The table lists the Young's modulus and lattice parameter c of 6 crystals of space group P6_3mc that contain oxygen, all calculated with PBEsol in VASP.

```
crystal  Young's modulus (GPa)    c (Å)
AlGaCO                   235.7  10.0210
CaAlPO                   118.8  11.1108
CaAlSbO                   82.9  11.6911
CaAlBiO                   74.3  11.8199
AlInCO                   226.0  10.4873
CaAlAsO                  107.2  11.2387
```

At 235.7 GPa, the Young's modulus of AlGaCO is the highest in the table. At the other end stands CaAlBiO, whose Young's modulus of 74.3 GPa is the lowest. Sorted by lattice parameter c, the crystals stand in exactly the reverse order of their sorting by Young's modulus, without any exception. Along the series CaAlPO 118.8 GPa, CaAlAsO 107.2 GPa, CaAlSbO 82.9 GPa, CaAlBiO 74.3 GPa, in which a single element moves down its group, the Young's modulus falls at each step.